In this section I turn to 7 films that contain yttrium. Their minimum direct gap, ionisation energy and electron affinity, as listed below, come from calculations with PBEsol that I carried out in VASP 6.6.1. The atomic positions and cell shapes are those obtained by an earlier relaxation with PBE.

```
crystal	crystal structure	film	minimum direct gap (eV)	ionisation energy (eV)	electron affinity (eV)
YSc2GaN4(110)	–	10 Å, Ga at the surface	0.2	4.8	4.564
YSc2InN4(110)	–	10 Å, In at the surface	0.5	4.3	3.915
YN(001)	rock salt	7.4 Å	0.3	3.2	2.977
YAl3N4(100)	C2/m	14.8 Å	1.2	3.7	2.582
YBiO3(11-20)	P3m1	7.5 Å	2.8	4.4	1.786
YScO3(11-20)	P3m1	7.1 Å	3.2	4.6	1.597
Y2O3(0001)	R-3c	10.1 Å	2.6	3.6	1.136
```

The minimum direct gap ranges from 0.2 eV for YSc2GaN4(110) to 3.2 eV for YScO3(11-20). By and large, minimum direct gap and electron affinity run against each other in this table. I note an exception in YSc2InN4(110) and YN(001). Although YSc2InN4(110) has a larger minimum direct gap (0.5 eV) than YN(001) (0.3 eV), its electron affinity of 3.915 eV is larger than the 2.977 eV found for YN(001). The mean minimum direct gap is 2.9 eV for the 3 crystals that contain oxygen and 0.6 eV for all the others.